## Worked example: entropy at 298 K and Grüneisen parameter of crystals of space group Pm-3n

The table below lists the entropy at 298 K and Grüneisen parameter of 7 crystals of space group Pm-3n. All values were calculated with PBEsol in VASP 6.6.1.

| crystal | entropy at 298 K (J/(K·mol of atoms)) | Grüneisen parameter at 300 K |
|---|---|---|
| V3Ge | 27 | 1.550 |
| Zr3Sn | 39 | 1.586 |
| V3Ir | 27 | 1.674 |
| Zr3Au | 39 | 1.687 |
| V3Sn | 30 | 1.712 |
| GaMo3 | 28 | 1.795 |
| Al3Pt | 34 | 3.365 |

For Al3Pt, the Grüneisen parameter is largest in the table, at 3.365. For V3Ge, it is smallest, at 1.550. In this table, Grüneisen parameter and entropy at 298 K are not related in any clear way.